### Mean nearest-neighbour distance and elastic constant C44 of crystals of two elements

This table gives mean nearest-neighbour distance and elastic constant C44 for 7 crystals of two elements. The values are not measured. They were calculated with SevenNet-0, using SevenNet.

```
crystal	structure	mean nearest-neighbour distance (Å)	C44 (GPa)
PbSe	rock salt	3.1114	10
PbTe	rock salt	3.2837	12
Ga2Au	antifluorite	2.6894	15
RhTe	NiAs type	2.7516	29
ZrRh	CsCl type	2.8626	32
AlP	zinc blende	2.3832	39
AlCo	P2_13	2.4255	43
```

Among these crystals, the mean nearest-neighbour distance ranges from 2.3832 Å for AlP to 3.2837 Å for PbTe. As a rule of thumb for this table, the larger the mean nearest-neighbour distance, the lower the elastic constant C44. Not every pair of crystals follows it. The tendency does not hold for ZrRh and Ga2Au. For ZrRh, the mean nearest-neighbour distance is 2.8626 Å and the elastic constant C44 is 32 GPa. For Ga2Au, they are 2.6894 Å and 15 GPa. So ZrRh has the larger mean nearest-neighbour distance but the higher elastic constant C44.